## Table of volume per atom and density for crystals that contain cadmium

For 8 crystals that contain cadmium, the volume per atom and density given here come from PBE calculations run in VASP. Mean atomic masses are taken from the formulas, not from the calculations.

| crystal | structure | volume per atom (Å³) | density (g/cm³) | mean atomic mass (u) |
|---|---|---|---|---|
| Cd2I3 | Pmmm | 54.4 | 3.7 | 121.10 |
| Cd3TeSe2 | P6/mmm | 28.4 | 6.1 | 103.80 |
| Cd4SeS3 | P6_3mc | 27.0 | 4.8 | 78.10 |
| CdSi2 | CdI2 type | 20.2 | 4.6 | 56.19 |
| CdAgBr3 | R3m | 44.8 | 3.4 | 92.00 |
| CdSeS3 | cubic perovskite | 22.5 | 4.2 | 57.51 |
| Cd3O2 | P4mm | 21.7 | 5.6 | 73.85 |
| MgZnBeCdTe4 | P1 | 30.3 | 4.9 | 90.19 |

The volumes per atom span 20.2 Å³ (CdSi2) to 54.4 Å³ (Cd2I3). In general, the mean atomic mass is higher where the volume per atom is larger. The tendency does not hold for CdAgBr3 and Cd3TeSe2. With a larger volume per atom (44.8 Å³ against 28.4 Å³), CdAgBr3 still has a lower mean atomic mass (92.00 u against 103.80 u).